Calculated formation energy, mean nearest-neighbour distance and density for crystals of space group P-6m2

Calculated formation energy, mean nearest-neighbour distance and density for 12 crystals of space group P-6m2 are tabulated here. Method: SevenNet-l3i5, program: SevenNet. The atomic mass column is taken from the formula and was not calculated.

| crystal | formation energy (eV/atom) | mean atomic mass (u) | mean nearest-neighbour distance (Å) | density (g/cm³) |
|---|---|---|---|---|
| Fe2TeSe | -0.0573 | 79.57 | 2.48 | 7.824 |
| ScHf4AlN2 | -1.0325 | 101.74 | 2.45 | 10.218 |
| Sc2Ni2N3Cl3 | -0.6204 | 35.57 | 2.12 | 3.867 |
| LuYIr6B2C2 | -0.2871 | 121.90 | 2.35 | 15.276 |
| InCo4Ge | 0.0900 | 70.53 | 2.40 | 9.254 |
| AlPb3 | 0.1309 | 162.15 | 3.27 | 9.260 |
| CdAgN | 0.5516 | 78.10 | 2.17 | 6.919 |
| Zr2CN | -1.1806 | 52.12 | 2.32 | 6.722 |
| VMoN2 | -0.6465 | 43.73 | 2.08 | 7.793 |
| TiTaC2 | -0.6091 | 63.21 | 2.12 | 8.267 |
| SrAg4CS | 0.4137 | 80.45 | 2.40 | 6.343 |
| Sc2ZnPbO6 | -2.1202 | 45.85 | 2.06 | 5.856 |

As a rule, though not without exceptions, a crystal with a higher mean atomic mass also has a higher density. SrAg4CS and TiTaC2 run against this: SrAg4CS has the higher mean atomic mass (80.45 u against 63.21 u), yet its density is lower, 6.343 g/cm³ against 8.267 g/cm³. Although the atoms of SrAg4CS are heavier than those of TiTaC2, each takes up 21.06 Å³ against 12.70 Å³. Since density is mean atomic mass divided by volume per atom, that is the full reason SrAg4CS is less dense.